# Crystals of space group Imma that contain fluorine: lattice parameter a and formation energy

The table covers 9 crystals of space group Imma that contain fluorine. Their lattice parameter a and formation energy were obtained from calculations with PBE+U in VASP. Unlike the other columns, the mean atomic mass does not come from the calculations but from the formula.

| crystal | mean atomic mass (u) | a (Å) | formation energy (eV/atom) |
|---|---|---|---|
| CsVTlF6 | 55.80 | 7.583 | -2.864 |
| RbTmCoF6 | 47.48 | 7.608 | -3.453 |
| ScNiAg2F7 | 41.12 | 7.534 | -2.640 |
| CsZnFeF6 | 40.90 | 7.414 | -2.800 |
| CsMnZnF6 | 40.80 | 7.300 | -2.849 |
| KMn2CdF7 | 35.85 | 7.551 | -2.847 |
| Na2VZnF7 | 26.84 | 7.374 | -3.008 |
| Li2GaFeF7 | 24.77 | 7.402 | -2.873 |
| Li2FeCoF7 | 23.79 | 7.385 | -2.707 |

- Across the table, mean atomic mass and lattice parameter a largely rise together.
- Compare CsMnZnF6 and Li2GaFeF7: mean atomic mass 40.80 u and 24.77 u, lattice parameter a 7.300 Å and 7.402 Å. Despite the higher mean atomic mass, CsMnZnF6 has the smaller lattice parameter a.
- A further exception: CsZnFeF6 has the higher mean atomic mass (40.90 u against 35.85 u for KMn2CdF7), yet its lattice parameter a is smaller (7.414 Å against 7.551 Å).
- The mean lattice parameter a is 7.363 Å for the 3 crystals that contain zinc and 7.511 Å for all others.

Synthesisability is outside the scope of these calculations, and some entries are hypothetical.